We calculated the net spin moment per atom and maximum atomic orbital moment of 9 crystals that contain cobalt with PBEsol+SOC, running the calculations in VASP. The table gathers the results. The geometry of each crystal comes from an earlier relaxation with PBEsol, a separate method. One column needs no calculation at all: the mean atomic mass comes straight from the formula.

| crystal | mean atomic mass (u) | net moment per atom (μB) | max. orbital moment of an atom (μB) |
|---|---|---|---|
| CoPt3 (Cu3Au type) | 161 | 0.671 | 0.06 |
| FeCoPtMo (P4/nmm) | 101 | 0.903 | 0.06 |
| CoPd (R-3m) | 83 | 1.071 | 0.10 |
| MnCo2Ge (Heusler) | 61 | 1.249 | 0.03 |
| CrCoGe (P6_3/mmc) | 61 | 0.753 | 0.03 |
| ZnFeCo2 (Heusler) | 60 | 1.185 | 0.05 |
| CoNi (WC type) | 59 | 1.160 | 0.07 |
| Mn4Co3Ni (P4/mmm) | 57 | 2.072 | 0.04 |
| MnFe2Co (P4/mmm) | 56 | 1.856 | 0.07 |

There is a tendency here, though not a strict law. A higher mean atomic mass generally goes with a smaller net spin moment per atom. The trend breaks for MnCo2Ge and CoNi: MnCo2Ge has a higher mean atomic mass (61 u, against 59 u for CoNi), but the net spin moment per atom of MnCo2Ge is larger, at 1.249 μB against 1.160 μB. If we take only the crystals that contain manganese, there are 3 of them, and their mean net spin moment per atom is 1.726 μB. The remaining ones come to 0.957 μB. Of all the crystals listed, Mn4Co3Ni has the largest net spin moment per atom and CoPt3 the smallest net spin moment per atom, with 2.072 μB and 0.671 μB.